In VASP, we ran r2SCAN+rVV10 calculations on 8 crystals of space group Imm2 that contain phosphorus. The table holds the resulting band gaps. Before these calculations, the structures had been relaxed with another method, PBE. The column with the mean atomic mass was not calculated in the simulations but taken from the formula of each crystal. Calculations of this kind do not tell us whether all of these crystals can be made. Some of them exist only on paper.

| crystal | mean atomic mass (u) | band gap (eV) |
|---|---|---|
| Ta2AsP | 116.9 | 0.00 |
| GaIn2Sb2P | 95.6 | 0.00 |
| In3SbAsP | 95.4 | 0.00 |
| Ga3SbAsP | 72.8 | 0.44 |
| Ga3SbP2 | 65.5 | 0.83 |
| Al3SbAsP | 51.4 | 1.39 |
| Na4P3Br3 | 42.5 | 1.97 |
| AlGa2P2N | 40.4 | 0.67 |

- The series Al3SbAsP 1.39 eV, Ga3SbAsP 0.44 eV, In3SbAsP 0.00 eV replaces one element by the next one down its group, and each replacement lowers the band gap.
- In most cases, the crystals whose mean atomic mass is higher are those whose band gap is smaller.
- Not every pair fits. Take Al3SbAsP (mean atomic mass 51.4 u, band gap 1.39 eV) and AlGa2P2N (mean atomic mass 40.4 u, band gap 0.67 eV): Al3SbAsP has the higher mean atomic mass, yet its band gap is larger.